The table below lists the change in volume per atom and distance to the site's neighbours of 9 niobium-doped crystals that contain oxygen, all calculated with PBEsol in Quantum ESPRESSO 7.5.

| crystal | crystal structure | defect | change in volume (%) | mean distance to neighbours (Å) |
|---|---|---|---|---|
| TiO2 | Pnma | Nb-doped, cell of 24 atoms | 2.78 | 1.9233 |
| TlW6O18 | P6mm | Nb-doped, cell of 25 atoms | 1.95 | 1.9814 |
| ZrHfTi2O8 | Pm | Nb-doped, cell of 24 atoms | 1.72 | 1.9459 |
| IrRuO4 | Cmmm | Nb-doped, cell of 24 atoms | 1.67 | 1.9801 |
| ReWO6 | P4/mmm | Nb-doped, cell of 32 atoms | 1.52 | 1.9527 |
| Sr2HfTiO6 | I4/m | Nb-doped, cell of 40 atoms | 1.25 | 1.9850 |
| Li2HfMoO6 | R3 | Nb-doped, cell of 40 atoms | 0.87 | 1.9841 |
| BaTiO3 | Pmm2 | Nb-doped, −3% biaxial strain in the (100) plane, cell of 40 atoms | 0.48 | 1.9825 |
| HfO2 | P4_2/nmc | Nb-doped, −2% biaxial strain in the (001) plane, cell of 24 atoms | -0.44 | 2.0004 |

The largest change in volume per atom in the table belongs to Nb-doped TiO2 (2.78 %), and the smallest to Nb-doped HfO2 (-0.44 %). Change in volume per atom and distance to the site's neighbours broadly run against each other here: a larger change in volume per atom usually comes with a smaller distance to the site's neighbours.

It does not hold for Nb-doped TlW6O18 against Nb-doped ReWO6: change in volume per atom 1.95 % against 1.52 %, but distance to the site's neighbours 1.9814 Å against 1.9527 Å, so the distance to the site's neighbours of Nb-doped TlW6O18 is larger. Nb-doped Sr2HfTiO6 and Nb-doped BaTiO3 are a further exception: Nb-doped Sr2HfTiO6 has the larger change in volume per atom (1.25 % against 0.48 %), yet its distance to the site's neighbours is larger, at 1.9850 Å against 1.9825 Å. Mean change in volume per atom: 0.85 % for the 4 crystals that contain hafnium, 1.68 % for all the others.